Calculated values of maximum atomic spin moment and gap between filled and empty levels, indium vacancies in crystals that contain oxygen

Values of maximum atomic spin moment and gap between filled and empty levels were calculated for 8 indium vacancies in crystals that contain oxygen using r2SCAN in VASP and are tabulated here. The calculations use geometries relaxed earlier with PBEsol.

```
crystal    crystal structure                                      defect  max. spin moment of an atom (μB)  gap between filled and empty levels (eV)
TaInO4                  P2/c                In vacancy, cell of 23 atoms                              0.62                                     0.000
ScAlIn2O6                 R3  In vacancy (site 2 of 2), cell of 39 atoms                              0.48                                     0.000
AlInO3                   R32                In vacancy, cell of 39 atoms                              0.46                                     0.044
AlGa2InO6                 R3                In vacancy, cell of 39 atoms                              0.51                                     0.183
GaInO3                   R3c                In vacancy, cell of 39 atoms                              0.51                                     0.091
AlIn3O6                   R3  In vacancy (site 3 of 3), cell of 39 atoms                              0.47                                     0.050
InGaZnO4                 R3m                In vacancy, cell of 27 atoms                              0.48                                     0.000
ScGaIn2O6                 R3  In vacancy (site 2 of 2), cell of 39 atoms                              0.49                                     0.122
```

The data give no clear connection between gap between filled and empty levels and maximum atomic spin moment. Splitting the table, the 4 crystals that contain gallium give a mean gap between filled and empty levels of 0.099 eV and the others a mean of 0.024 eV.